**Calculated gap between filled and empty levels and substitution energy of nitrogen-doped crystals that contain oxygen**

We calculate the gap between filled and empty levels and substitution energy of 15 nitrogen-doped crystals that contain oxygen with r2SCAN, using VASP 6.6.1, and collect the results in the table below.

```
crystal,crystal structure,defect,gap between filled and empty levels (eV),substitution energy (eV)
ScAlCO,R-3m,"N-doped, cell of 32 atoms",0.000,-1.921
MgCr2O4,I4_1/amd,"N-doped, cell of 28 atoms",0.497,4.265
ZnSiO3,Imm2,"N-doped, cell of 50 atoms",1.608,4.361
Ga3InO6,Cm,"N-doped, cell of 30 atoms",2.259,4.409
Na2Zn2O3,P4_32_12,"N-doped, cell of 28 atoms",1.195,4.527
CaSeO4,I4_1/a,"N-doped, cell of 24 atoms",1.821,4.555
Ga2O3,C2/m,"N-doped, cell of 30 atoms",2.156,4.559
NbAlO4,Pbcn,"N-doped, cell of 48 atoms",1.688,5.016
Nb4Ag2O11,R3c,"N-doped, cell of 34 atoms",0.603,5.016
BaTiO3,R3m,"N-doped, cell of 35 atoms",1.255,5.152
Zr2HfTiO8,P2,"N-doped, cell of 48 atoms",1.499,5.523
Al2O3,R-3,"N-doped, cell of 40 atoms",2.023,5.596
MgZn2O3,P3m1,"N-doped, cell of 24 atoms",0.000,5.892
Mg2SiO4,P-3m1,"N-doped, cell of 42 atoms",0.000,6.105
Li3ClO,Pm-3m,"N-doped, cell of 40 atoms",0.000,6.348
```

Across the table, gap between filled and empty levels and substitution energy vary without a clear pattern between them. N-doped Li3ClO shows the highest substitution energy in the table, at 6.348 eV, while N-doped ScAlCO has the lowest, at -1.921 eV.